## The linear thermal expansion coefficient at 300 K, Poisson's ratio, density and entropy at 298 K of some crystals of two elements

For 12 crystals of two elements, we worked out the linear thermal expansion coefficient at 300 K, Poisson's ratio, density and entropy at 298 K. The method was PET-OMAD-S, and the program was UPET. The table shows the values.

| crystal | structure | linear thermal expansion at 300 K (×10⁻⁶/K) | Poisson's ratio | density (g/cm³) | entropy at 298 K (J/(K·mol of atoms)) |
|---|---|---|---|---|---|
| Ag3Pt | Cu3Au type | 15.9 | 0.3644 | 13.40 | 40.1 |
| TiRe | CsCl type | 6.5 | 0.3525 | 13.26 | 29.9 |
| LuPd | CsCl type | 15.7 | 0.3466 | 11.94 | 49.1 |
| TaMo3 | Fm-3m | 5.2 | 0.3436 | 12.32 | 30.1 |
| Ni3Pb | Cu3Au type | 12.3 | 0.3329 | 12.03 | 35.7 |
| NbPt2 | Immm | 9.7 | 0.3067 | 17.21 | 36.4 |
| HfAg | P4/nmm | 10.3 | 0.3057 | 12.63 | 40.5 |
| Mg3As2 | C2/m | 17.8 | 0.3027 | 3.53 | 32.1 |
| SiGe7 | P-43m | 5.4 | 0.2473 | 4.98 | 31.0 |
| TaSi2 | P6_222 | 7.7 | 0.2130 | 9.17 | 23.9 |
| CaGe | Cmcm | 17.7 | 0.2047 | 3.90 | 35.2 |
| TiS | NiAs type | 11.5 | 0.1948 | 4.66 | 21.6 |

The Poisson's ratio is highest for Ag3Pt, at 0.3644. It is lowest for TiS, at 0.1948. The Poisson's ratio and the density tend to rise together. A crystal with a higher Poisson's ratio usually has a higher density too.

LuPd and NbPt2 go against this trend. The Poisson's ratio of LuPd is higher (0.3466 against 0.3067). But its density is lower (11.94 g/cm³ against 17.21 g/cm³). A similar Poisson's ratio does not mean a similar density. NbPt2 and Mg3As2 have 0.3067 and 0.3027 for Poisson's ratio. For density they have 17.21 g/cm³ and 3.53 g/cm³.